## Calculated distance to the site's neighbours, change in volume per atom and maximum gap near the Fermi level of point defects in crystals that contain magnesium

The table lists the distance to the site's neighbours, change in volume per atom and maximum gap near the Fermi level of 8 point defects in crystals that contain magnesium. All values come from calculations with PBEsol in VASP.

| crystal | crystal structure | defect | mean distance to neighbours (Å) | change in volume (%) | max. gap near the Fermi level (eV) |
|---|---|---|---|---|---|
| MgNb2O6 | P-42_1m | Ir-doped, cell of 36 atoms | 1.9687 | −0.594 | 0.98 |
| Mg3ZnGe2O8 | R-3m | In-doped, cell of 28 atoms | 2.0278 | 3.684 | 2.01 |
| MgZn2CdO4 | R3m | In-doped, cell of 32 atoms | 2.0905 | 0.329 | 0.29 |
| MgHgS2 | R3m | 12.5% N, +1.5% biaxial strain in the (0001) plane | 2.1174 | −3.382 | 0.66 |
| MgZn3Cl8 | P1 | S-doped, cell of 24 atoms | 2.2629 | −1.875 | 3.10 |
| Mg2SiGeO6 | R3 | Au-doped, cell of 40 atoms | 2.2639 | 2.788 | 2.17 |
| Mg3Zn4Se4S3 | Imm2 | 12.5% P | 2.3302 | −0.988 | 1.67 |
| Mg3Pb3SeS5 | P3m1 | Bi-doped, cell of 48 atoms | 2.9032 | −0.324 | 0.28 |

At 3.684 %, the change in volume per atom of In-doped Mg3ZnGe2O8 is the largest in the table. The smallest change in volume per atom belongs to MgHgS2 with 12.5% N, with −3.382 %. The table reveals no clear link between the distance to the site's neighbours and the change in volume per atom. Among the crystals that contain oxygen, 4 in number, the change in volume per atom averages 1.552 %. Among the rest it averages −1.642 %.